# Surface energy and mean nearest-neighbour distance of films with (111) faces

We calculate the surface energy and mean nearest-neighbour distance of 8 films with (111) faces with PET-OMat-S in UPET and collect the values in the table below.

```
crystal     crystal structure    film  surface energy (J/m²)  mean nearest-neighbour distance (Å)
AgSn2(111)           fluorite  11.8 Å                  0.344                                 2.91
ZrIr3(111)         Cu3Au type  13.8 Å                  2.128                                 2.77
TiGa3(111)         Cu3Au type   4.5 Å                  0.846                                 2.72
Ni(111)                   fcc   8.0 Å                  2.046                                 2.46
Mg2Ge(111)       antifluorite   7.4 Å                  0.568                                 2.74
Zr3Cd(111)         Cu3Au type   5.1 Å                  1.376                                 3.02
Ta(111)                   bcc  13.3 Å                  2.538                                 2.76
La3In(111)         Cu3Au type   8.8 Å                  0.614                                 3.48
```

Ni(111) shows the smallest mean nearest-neighbour distance, 2.46 Å, and La3In(111) the largest, 3.48 Å. The surface energy and the mean nearest-neighbour distance show no clear relation in this table.